Each of the 12 crystals of space group C2 in this table has its density, volume per atom, band gap and formation energy from a PBEsol calculation run in ABINIT.

| crystal | density (g/cm³) | volume per atom (Å³) | band gap (eV) | formation energy (eV/atom) |
|---|---|---|---|---|
| LuScSi2O7 | 4.928 | 11.889 | 4.728 | -3.272 |
| HfSi2O6 | 3.943 | 15.471 | 5.133 | -3.010 |
| TiSi2O6 | 2.513 | 14.684 | 4.338 | -2.913 |
| ScInSi2O7 | 4.219 | 11.733 | 3.607 | -2.783 |
| KLiTaNbO6 | 5.043 | 13.695 | 3.831 | -2.628 |
| Si2SnO6 | 3.539 | 14.122 | 3.326 | -2.333 |
| Ge3SnO8 | 4.198 | 15.315 | 2.765 | -1.562 |
| SiC2O6 | 3.197 | 8.546 | 7.075 | -1.560 |
| TaNb3N4 | 10.040 | 10.661 | 0.372 | -1.345 |
| TaNb3P4 | 7.798 | 15.533 | 0.000 | -1.091 |
| TaNb3Sb4 | 9.483 | 20.722 | 0.000 | -0.166 |
| TaNb3Bi4 | 11.989 | 22.431 | 0.000 | 0.310 |

As a rule, though not without exceptions, the band gap is smaller where the formation energy is higher. One pair that goes against it is SiC2O6 and ScInSi2O7. Although SiC2O6 has the higher formation energy, -1.560 eV/atom compared with -2.783 eV/atom, its band gap of 7.075 eV is larger than the 3.607 eV of ScInSi2O7. Among the 8 crystals that contain oxygen, the mean band gap is 4.350 eV, compared with 0.093 eV among the others. Compare Ge3SnO8 and SiC2O6: nearly equal in formation energy (-1.562 eV/atom and -1.560 eV/atom), they differ clearly in band gap (2.765 eV and 7.075 eV).

Measured band gaps are usually larger than those calculated with PBEsol.